Maximum shift of a host atom and defect formation energy of point defects in crystals that contain aluminium

Below are the maximum shift of a host atom and defect formation energy of 11 point defects in crystals that contain aluminium. The calculations used MACE-MPA-0 as implemented in MACE.

| crystal | crystal structure | defect | max. shift of a host atom (Å) | defect formation energy (eV) |
|---|---|---|---|---|
| AlInBAs3 | Imm2 | Al interstitial, cell of 31 atoms | 1.44 | 1.1 |
| AlBN2 | P3m1 | H interstitial, −1% biaxial strain in the (0001) plane, cell of 37 atoms | 0.57 | 0.6 |
| Al5Sb2P3 | I-4m2 | Sb vacancy, cell of 29 atoms | 0.54 | 2.4 |
| AlIn2Sb3 | P3m1 | Al vacancy, cell of 23 atoms | 0.37 | 1.3 |
| Al6GaBP8 | F-43m | Al-on-P antisite (next to 1 B), cell of 32 atoms | 0.25 | 2.0 |
| Al4GaInN6 | Cm | Cu interstitial, cell of 37 atoms | 0.21 | 4.1 |
| Al | fcc | O interstitial, cell of 28 atoms | 0.13 | -4.0 |
| CaLaAlO4 | I4mm | O vacancy (next to 2 Al), cell of 34 atoms | 0.13 | 6.5 |
| Al4NiCu2 | R3m | Ni-on-Al antisite (site 2 of 4), cell of 28 atoms | 0.10 | -0.7 |
| AlGa2N3 | P6_3mc | Li interstitial, cell of 49 atoms | 0.10 | 0.7 |
| Ti3Al5 | Pmmm | Al vacancy (site 3 of 4), cell of 31 atoms | 0.07 | 1.6 |

The maximum shift of a host atom ranges from 0.07 Å for the Al vacancy in Ti3Al5 to 1.44 Å for the Al interstitial in AlInBAs3. Knowing the defect formation energy of a crystal in this table tells little about its maximum shift of a host atom. The 3 crystals that contain boron have a mean maximum shift of a host atom of 0.75 Å, the others a mean of 0.21 Å.

Each defect is neutral, and its energy is taken relative to the pure elements, with which atoms are exchanged.